**Calculated volumes per atom of crystals with the rock-salt structure**

We calculated the volumes per atom of 15 crystals with the rock-salt structure. The method was rVV10, and the program was the unnamed code. The results are in the table. Unlike the other columns, the mean atomic mass was not computed. It was derived from the formula.

| crystal | mean atomic mass (u) | volume per atom (Å³) |
|---|---|---|
| BN | 12.41 | 5.490 |
| SiC | 20.05 | 8.464 |
| MgO | 20.15 | 9.612 |
| CaO | 28.04 | 14.055 |
| NiO | 37.35 | 9.562 |
| ZnS | 48.72 | 17.036 |
| MgSe | 51.64 | 21.151 |
| SrO | 51.81 | 17.495 |
| CdO | 64.20 | 13.660 |
| InF | 66.91 | 21.084 |
| TlF | 111.69 | 21.886 |
| PbS | 119.63 | 27.408 |
| SnTe | 123.16 | 33.776 |
| PbSe | 143.09 | 30.404 |
| PbTe | 167.40 | 35.886 |

Mean atomic mass and volume per atom tended to rise together. A higher mean atomic mass usually came with a larger volume per atom. CdO went against this. Its mean atomic mass was higher than that of ZnS (64.20 u against 48.72 u). Yet its volume per atom was smaller: 13.660 Å³ against 17.036 Å³. In PbS 27.408 Å³, PbSe 30.404 Å³, PbTe 35.886 Å³, one element moved down its group. The volume per atom rose without a break. The 3 crystals that contain lead had a mean volume per atom of 31.233 Å³. The others averaged 16.106 Å³. Of all the crystals, PbTe reached the largest volume per atom: 35.886 Å³. BN had the smallest volume per atom: 5.490 Å³.